The table lists maximum zone-centre phonon frequency without LO shift and refractive index for 12 crystals that contain lanthanum, all calculated with PBEsol in VASP 6.6.1.

```json
[
  {"crystal": "La2SiGeO7", "structure": "Cm", "max. phonon at Γ, no LO shift (cm⁻¹)": 951.6, "long-wavelength refractive index": 1.856},
  {"crystal": "LaMg2TaO6", "structure": "R-3", "max. phonon at Γ, no LO shift (cm⁻¹)": 763.4, "long-wavelength refractive index": 2.082},
  {"crystal": "LaAlO3", "structure": "Imma", "max. phonon at Γ, no LO shift (cm⁻¹)": 754.9, "long-wavelength refractive index": 2.181},
  {"crystal": "KLaTi2O6", "structure": "I-42m", "max. phonon at Γ, no LO shift (cm⁻¹)": 802.5, "long-wavelength refractive index": 2.579},
  {"crystal": "LaCd2SbO6", "structure": "R-3", "max. phonon at Γ, no LO shift (cm⁻¹)": 682.2, "long-wavelength refractive index": 2.166},
  {"crystal": "Ba2LaNbO6", "structure": "Fm-3m", "max. phonon at Γ, no LO shift (cm⁻¹)": 802.2, "long-wavelength refractive index": 2.211},
  {"crystal": "LaYO3", "structure": "P2_1/m", "max. phonon at Γ, no LO shift (cm⁻¹)": 542.6, "long-wavelength refractive index": 2.171},
  {"crystal": "LaOF", "structure": "R-3m", "max. phonon at Γ, no LO shift (cm⁻¹)": 453.7, "long-wavelength refractive index": 1.915},
  {"crystal": "LaAlO3", "structure": "I4/mcm", "max. phonon at Γ, no LO shift (cm⁻¹)": 756.3, "long-wavelength refractive index": 2.182},
  {"crystal": "BaLa2ZrO6", "structure": "P2_1/c", "max. phonon at Γ, no LO shift (cm⁻¹)": 672.8, "long-wavelength refractive index": 2.155},
  {"crystal": "LaYO3", "structure": "P3m1", "max. phonon at Γ, no LO shift (cm⁻¹)": 492.3, "long-wavelength refractive index": 2.171},
  {"crystal": "LaScO3", "structure": "P-3m1", "max. phonon at Γ, no LO shift (cm⁻¹)": 623.1, "long-wavelength refractive index": 2.267}
]
```

No clear trend links the refractive index to the maximum zone-centre phonon frequency without LO shift here. The highest maximum zone-centre phonon frequency without LO shift in the table is that of La2SiGeO7 (951.6 cm⁻¹), the lowest that of LaOF (453.7 cm⁻¹).